Table lists 14 crystals that contain oxygen with maximum atomic spin moment and band gap on the k-point mesh, calculated with PBE+U in VASP. Zero stands for any gap under 0.1 eV.

```
crystal	structure	max. spin moment of an atom (μB)	gap on the k-point mesh (eV)
Sr2LuFeO5	Ima2	4.16	2.6
KSrNiO3	Cmce	1.98	2.0
CaCo3Ge4O12	C2	2.75	1.9
Li7Mn2Co3O12	C2/m	3.07	1.7
V4Ni3O6F6	C2	1.88	1.5
La3VGa5O14	P321	1.02	1.5
Co2SiO5	Cmc2_1	2.88	1.4
NiHg2OF4	Cmc2_1	1.83	1.0
Ca5Fe4NO13	Pm	4.22	0.7
CdNi4O7	C2/c	2.00	0.1
Mn2Ag5O6	P-31m	3.88	0.0
CrPtB2O6	R-3	3.05	0.0
Cr2Hg2OF6	I4_1/amd	3.32	0.0
ZnCr3Co2O8	R-3m	2.88	0.0
```

The table gives no clear link between band gap on the k-point mesh and maximum atomic spin moment.